Below are calculated maximum shift of a host atom and defect formation energy for 16 point defects in crystals that contain nitrogen. The method throughout is PET-OMAD-S, and the code is UPET 0.3.1.

| crystal | crystal structure | defect | max. shift of a host atom (Å) | defect formation energy (eV) |
|---|---|---|---|---|
| ZrHfTiN3 | P3m1 | Zr-on-Ti antisite, cell of 24 atoms | 0.07 | 0.1 |
| HfTi2NbN4 | C2/m | Ti-on-Nb antisite, cell of 32 atoms | 0.06 | -1.4 |
| Ga8As7N | R3 | N-on-As antisite (site 2 of 3), cell of 32 atoms | 0.45 | 0.0 |
| Ga2PN | P3m1 | Ga-on-P antisite, cell of 36 atoms | 0.19 | 1.8 |
| Sc2GaN3 | Immm | Ga-on-Sc antisite, cell of 30 atoms | 0.05 | 3.9 |
| Ti5CN4 | C2/m | Ti vacancy (next to 2 C and 4 N), cell of 29 atoms | 0.10 | 4.9 |
| Ga4P3N | P-43m | N interstitial, cell of 33 atoms | 0.68 | 1.5 |
| HfTaN2 | P-6m2 | Hf-on-Ta antisite, cell of 36 atoms | 0.04 | -1.2 |
| Zr2Hf2CN3 | P-6m2 | N vacancy (next to 6 Hf), cell of 31 atoms | 0.02 | 4.1 |
| Ta2VN3 | P3 | V vacancy (3-fold site), cell of 35 atoms | 0.09 | 4.0 |
| Y2ScInN4 | I-4m2 | N vacancy (next to 2 In, 1 Sc and 3 Y), cell of 31 atoms | 0.13 | 2.2 |
| TaVN | P4/nmm | N interstitial, cell of 25 atoms | 0.29 | -1.1 |
| TaNbIn2N4 | P-6m2 | In-on-Nb antisite, cell of 32 atoms | 0.08 | 4.7 |
| HfTi3CN3 | P4/mmm | Hf vacancy, cell of 31 atoms | 0.12 | 5.2 |
| Ga2AsN | R3m | Ga vacancy (4-fold site), cell of 27 atoms | 0.47 | 0.6 |
| Hf3CN2 | C2/m | N-on-C antisite, cell of 24 atoms | 0.02 | -1.6 |

If we take only the 5 crystals that contain gallium, the maximum shift of a host atom averages 0.37 Å. Over the remaining crystals it averages 0.09 Å. As far as this table goes, the maximum shift of a host atom and the defect formation energy are not related in any obvious way.

The defect energies refer to neutral defects, with atoms exchanged with the pure elements.